### Calculated formation energies for crystals that contain germanium

Calculations with LDA in Quantum ESPRESSO 7.5 give the formation energies shown here. The set holds 9 crystals that contain germanium. One column is different. The mean atomic mass comes from the formula, not from the calculations.

| crystal | structure | mean atomic mass (u) | formation energy (eV/atom) |
|---|---|---|---|
| ZrSi4GeN8 | R3m | 28 | -1.1027 |
| Si4GeCN8 | R3m | 22 | -0.6906 |
| SrPdGe3 | I4mm | 82 | -0.6331 |
| Pt2SiGe | Pmc2_1 | 123 | -0.6140 |
| HfTiGe2 | Amm2 | 93 | -0.5474 |
| Si5GeC4 | R3m | 26 | -0.0251 |
| Si4GeC3 | P3m1 | 28 | 0.0412 |
| Si5Ge3Sn4 | Cm | 69 | 0.1865 |
| Si4GeC | Imm2 | 33 | 0.2988 |

Knowing the mean atomic mass of a crystal here does not help predict its formation energy. A mean formation energy of -0.0939 eV/atom holds for the 4 crystals that contain carbon. The remaining crystals average -0.5421 eV/atom.